Table of calculated densities of states near the Fermi level: crystals of three elements

This table gives calculated values, not measured ones: the densities of states near the Fermi level of 11 crystals of three elements, obtained with LDA in VASP 6.6.1. All calculations use structures relaxed beforehand with r2SCAN. Unlike the other columns, the mean atomic mass requires no calculation beyond the formula.

| crystal | structure | DOS within 0.2 eV of the Fermi level (states/eV per atom) | mean atomic mass (u) |
|---|---|---|---|
| Sn4C3O | R-3m | 0.23 | 66 |
| Zr2SiC | Pmmn | 0.28 | 56 |
| Si4Sn3C | Pm | 0.21 | 60 |
| In2Cu3Sn | Amm2 | 0.37 | 90 |
| HfSnSe4 | P4/mmm | 0.60 | 102 |
| InHgPt | P3m1 | 0.39 | 170 |
| ZrTa2N3 | P-3m1 | 0.37 | 83 |
| TiTa2Ru3 | P4/mmm | 0.92 | 119 |
| TaPt2Mo5 | P-4m2 | 1.08 | 131 |
| In2Cu3Sb | Amm2 | 0.34 | 90 |
| Cd2SeS | P4/nmm | 0.22 | 84 |

The highest density of states near the Fermi level belongs to TaPt2Mo5 (1.08 states/eV per atom), the lowest to Si4Sn3C (0.21 states/eV per atom). Ranking the crystals by density of states near the Fermi level and by mean atomic mass gives broadly similar orders, with a higher density of states near the Fermi level usually meaning a higher mean atomic mass. Zr2SiC departs from this tendency: its density of states near the Fermi level is higher than that of Cd2SeS (0.28 states/eV per atom against 0.22 states/eV per atom), yet its mean atomic mass is lower (56 u against 84 u). TiTa2Ru3 and InHgPt also depart from the tendency: TiTa2Ru3 has the higher density of states near the Fermi level (0.92 states/eV per atom against 0.39 states/eV per atom), yet its mean atomic mass is lower (119 u against 170 u). The 3 crystals that contain tantalum have a mean density of states near the Fermi level of 0.79 states/eV per atom, the others a mean of 0.33 states/eV per atom.